# Exercise on point defects in crystals that contain selenium: maximum gap near the Fermi level, change in volume per atom and distance to the site's neighbours

The table below lists the maximum gap near the Fermi level, change in volume per atom and distance to the site's neighbours of 14 point defects in crystals that contain selenium, all calculated with r2SCAN in VASP.

| crystal | crystal structure | defect | max. gap near the Fermi level (eV) | change in volume (%) | mean distance to neighbours (Å) |
|---|---|---|---|---|---|
| Pb4SeS3 | Pmmm | P-doped, cell of 32 atoms | 0.4 | -1.4 | 2.926 |
| LuTlSe2 | R-3m | 25% P | 0.5 | -5.1 | 2.792 |
| Pb5SeS4 | Immm | 12.5% P | 0.5 | -1.2 | 2.913 |
| Cd2TeSe | P3m1 | S-doped, cell of 36 atoms | 0.6 | -0.7 | 2.604 |
| ZrSeS | Imma | Cl-doped, cell of 24 atoms | 0.6 | -0.8 | 2.734 |
| InTlSe2 | I4/mcm | Sn-doped, cell of 32 atoms | 0.7 | 0.3 | 2.717 |
| Cd4Te3Se | Amm2 | 12.5% Ga | 0.7 | -0.4 | 2.744 |
| MgHgSe2 | R3m | P-doped, cell of 28 atoms | 0.7 | -0.9 | 2.463 |
| CdSe | wurtzite | 5.56% Sb | 0.8 | 1.0 | 2.758 |
| Zn2TeSe | P3m1 | 25% Al | 0.8 | 3.3 | 2.580 |
| ZnCdSe2 | P3m1 | Ga-doped, cell of 32 atoms | 0.9 | 1.3 | 2.576 |
| LiYSe2 | R-3m | 14.3% Zr | 1.8 | -2.1 | 2.748 |
| Zn2SeS | P-4m2 | I-doped, cell of 32 atoms | 2.1 | 4.6 | 2.810 |
| MgSe | zinc blende | 6.25% I | 3.2 | 2.8 | 3.002 |

We looked for a link between the change in volume per atom and the distance to the site's neighbours in this table and found none that is clear.